The table lists the refractive indices of 7 crystals that contain zinc, calculated with SG4 in VASP 6.6.1. The crystal structures used here had previously been relaxed with r2SCAN. Unlike the other columns, the mean atomic mass is determined by the formula alone and was not calculated.

```
crystal            long-wavelength refractive index  mean atomic mass (u)
Zn2SeS (I-42d)                                 2.59                    60
TiZn2SnO6 (R3)                                 2.31                    39
MgZnSeS (Cc)                                   2.33                    50
MgZn3Se2S2 (C2)                                2.46                    55
Mg3ZnSe2S2 (C2)                                2.22                    45
ZnMoN2 (P6_3/mmc)                              3.78                    47
MgTiZnSnO6 (R3)                                2.19                    35
```

ZnMoN2 and MgTiZnSnO6 mark the two ends of the refractive index range, at 3.78 and 2.19 respectively. Mean atomic mass and refractive index are positively correlated in this set: crystals whose mean atomic mass is higher mostly have a higher refractive index. The trend does not hold for MgZn3Se2S2 and ZnMoN2. Although the mean atomic mass of MgZn3Se2S2, 55 u, is higher than that of ZnMoN2, 47 u, the refractive index of MgZn3Se2S2 (2.46) is lower than that of ZnMoN2 (3.78). For the crystals that contain magnesium, 4 in number, the refractive index averages 2.30. The others average 2.89. Whether each of these crystals can actually be made is not established by such calculations. Some are known only on paper.